The table lists the band gaps of 13 crystals of two elements, calculated with HSE06 in VASP. Structural relaxation preceded these calculations and was performed with PBE. The mean atomic mass is determined by the formula and requires no calculation.

\begin{tabular}{lrr}
\hline
crystal & band gap (eV) & mean atomic mass (u) \\
\hline
YbO (rock salt) & 5.04 & 95 \\
LiI (wurtzite) & 5.36 & 67 \\
BaO (rock salt) & 3.41 & 77 \\
Mg3As2 (P-3m1) & 1.52 & 45 \\
Ag2O (Pn-3m) & 1.12 & 77 \\
ScAs (rock salt) & 0.00 & 60 \\
SnSe2 (P6\_222) & 0.87 & 92 \\
K2Se3 (Cmc2\_1) & 1.45 & 63 \\
CoTe2 (Pnnm) & 0.00 & 105 \\
WS3 (P6/mmm) & 0.00 & 70 \\
RuSe2 (Pnnm) & 1.36 & 86 \\
HfO2 (P2\_1/c) & 5.58 & 70 \\
BSb (zinc blende) & 1.29 & 66 \\
\hline
\end{tabular}

The values show no systematic dependence of the band gap on the mean atomic mass. Although their mean atomic mass is almost equal, 67 u for LiI and 66 u for BSb, the two differ clearly in band gap: 5.36 eV against 1.29 eV.